### Calculated maximum atomic spin moment and gap between filled and empty levels for point defects in crystals that contain lithium

Here we look at 8 point defects in crystals that contain lithium. For each one the table gives maximum atomic spin moment and gap between filled and empty levels, calculated with PBEsol+U using SIESTA 5.4.2. The crystal structures were relaxed beforehand with PBEsol, a different method from the one used for these values.

| crystal | crystal structure | defect | max. spin moment of an atom (μB) | gap between filled and empty levels (eV) |
|---|---|---|---|---|
| LiMgVO4 | Cmcm | V vacancy, cell of 27 atoms | 1.3 | 0.2 |
| LiTaO3 | R3c | Ti-doped, cell of 40 atoms | 0.1 | 0.0 |
| LiVF3 | R3c | 25% Ti | 2.8 | 1.6 |
| Li4Co3OF8 | Cm | F vacancy (site 6 of 8), cell of 47 atoms | 2.7 | 0.9 |
| Li2AlFeO4 | Pmn2_1 | S-doped, cell of 32 atoms | 4.1 | 1.9 |
| Li2MnF6 | P4_2/mnm | F vacancy (site 1 of 2), cell of 35 atoms | 3.7 | 1.5 |
| LiMnRhO4 | Imma | Mn vacancy, cell of 27 atoms | 3.1 | 0.0 |
| Li2CrO4 | Cmcm | Li interstitial, cell of 29 atoms | 0.6 | 0.0 |

The 3 crystals that contain fluorine have a mean gap between filled and empty levels of 1.3 eV. For the rest, the mean is 0.4 eV. Sorting the rows by maximum atomic spin moment reveals a pattern. Crystals whose maximum atomic spin moment is larger tend to have a gap between filled and empty levels that is larger, though not in every case. Not every pair fits. Compare the Mn vacancy in LiMnRhO4 (maximum atomic spin moment 3.1 μB, gap between filled and empty levels 0.0 eV) with the V vacancy in LiMgVO4 (maximum atomic spin moment 1.3 μB, gap between filled and empty levels 0.2 eV). The maximum atomic spin moment is larger for the Mn vacancy in LiMnRhO4, and yet the gap between filled and empty levels is smaller.